# Debye temperature and minimum optical phonon frequency of crystals of two elements

The Debye temperature and minimum optical phonon frequency given here for 7 crystals of two elements are results of EAM calculations run in LAMMPS 22 Jul 2025.

```
crystal         elastic Debye temperature (K)  min. optical phonon at Γ (cm⁻¹)
WMo8 (I4/mmm)                          447.33                            120.2
Fe7W (Im-3m)                           445.30                            119.4
CoMo3 (P4/mmm)                         430.84                            136.6
W3Mo5 (Cmm2)                           420.11                             49.6
Fe3Ni5 (Pm)                            393.79                             86.1
Cu3Pb (R-3m)                           217.21                             34.3
Ag3Au2 (R-3m)                          200.39                             32.2
```

Most crystals with a higher minimum optical phonon frequency also show a higher Debye temperature. CoMo3 and WMo8 are one exception to this tendency: CoMo3 has the higher minimum optical phonon frequency (136.6 cm⁻¹ against 120.2 cm⁻¹), yet its Debye temperature is lower (430.84 K against 447.33 K). The highest Debye temperature in the table belongs to WMo8, at 447.33 K, and the lowest to Ag3Au2, at 200.39 K. Averaged over the 3 crystals that contain tungsten, the Debye temperature is 437.58 K. The remaining crystals average 310.56 K.